# Table of volume per atom and density for crystals that contain niobium

The table lists 10 crystals that contain niobium together with their volume per atom and density, as calculated with PET-OMat-S in UPET. The mean atomic mass is given by the formula of each crystal and is not an output of the calculations.

```
crystal             volume per atom (Å³)  mean atomic mass (u)  density (g/cm³)
TaNb (R-3m)                        18.76                   137            12.12
Nb6GaSn (Pm-3)                     18.24                    93             8.49
Ta2Nb2Si3Ge (Pm)                   16.44                    88             8.90
NbMo3 (Cmmm)                       16.36                    95             9.66
Ti2NbAlRu4 (R-3m)                  14.76                    77             8.71
NbFeSn2O6 (P4/mmm)                 13.10                    48             6.11
NbB (rock salt)                    12.36                    52             6.97
NbMoCN (R3m)                       10.92                    54             8.17
ScNbSi2O8 (I-4m2)                  10.74                    27             4.15
Ta3NbCr2C6 (Pmm2)                  10.65                    68            10.54
```

The volume per atom is largest for TaNb and smallest for Ta3NbCr2C6, with values of 18.76 Å³ and 10.65 Å³. Where the volume per atom is larger, the mean atomic mass is usually higher too. NbFeSn2O6 and Ta3NbCr2C6 go against this. The volume per atom of NbFeSn2O6 is larger (13.10 Å³ versus 10.65 Å³), but its mean atomic mass, 48 u, is lower than the 68 u of Ta3NbCr2C6.